Here are 8 crystals that contain arsenic with their volume per atom, transverse speed of sound and estimated Vickers hardness. The values come from GFN1-xTB calculations run in tblite 0.8.0. Mean atomic mass comes from the formula alone, not from the calculations.

```
crystal            volume per atom (Å³)  mean atomic mass (u)  transverse speed of sound (km/s)  estimated Vickers hardness (GPa)
Al3AsP2 (Cc)                       21.4                  36.3                               3.5                              5.34
Al2GaBAs4 (P-42m)                  19.8                  54.3                               2.8                              5.29
AlGa2As3 (Cc)                      23.2                  65.2                               2.5                              4.48
Al6Ga2As7P (Cm)                    22.1                  53.5                               2.7                              4.48
In3AsP2 (P-4m2)                    27.0                  80.2                               2.0                              2.94
In3As2P (P6_3mc)                   27.5                  87.5                               1.8                              2.48
In2AsP (C2)                        27.3                  83.9                               1.9                              2.84
B3AsP2 (Imm2)                      12.3                  28.2                               5.9                             20.04
```

Of all the crystals here, In3As2P has the lowest transverse speed of sound, 1.8 km/s, and B3AsP2 the highest, 5.9 km/s. On the whole, estimated Vickers hardness goes up with transverse speed of sound: where the transverse speed of sound is higher, the estimated Vickers hardness tends to be higher too. Splitting the table: 3 crystals contain indium, and their mean transverse speed of sound is 1.9 km/s, against 3.5 km/s for the remaining ones.